The formation energy, mean nearest-neighbour distance and density given here for 11 crystals of space group P3m1 are results of r2SCAN+D3(BJ) calculations carried out with VASP.

```
crystal      formation energy (eV/atom)  mean nearest-neighbour distance (Å)  density (g/cm³)
TaSnS4                           -0.868                                2.512             5.56
Ga2In2Se3S                       -0.664                                2.519             5.06
ZnAu2SiH8                         0.442                                1.622             5.08
Y2Bi2PCl                         -0.862                                2.922             6.34
TiW3SeS7                         -1.030                                2.419             6.76
Ga3InSe3S                        -0.675                                2.468             4.94
Sn4Te3Se3S2                      -0.313                                2.758             5.80
Hg2GeSnO5                        -1.009                                2.144             8.54
Ge11Sn                            0.027                                2.461             5.38
Re2W2Se7S                        -0.409                                2.501             9.17
Ti2TeSe2S                        -1.116                                2.556             5.02
```

For these crystals, the formation energy shows no clear dependence on the mean nearest-neighbour distance. For TiW3SeS7 and Ge11Sn, the mean nearest-neighbour distance is almost the same (2.419 Å, 2.461 Å), whereas the formation energy is clearly different (-1.030 eV/atom, 0.027 eV/atom).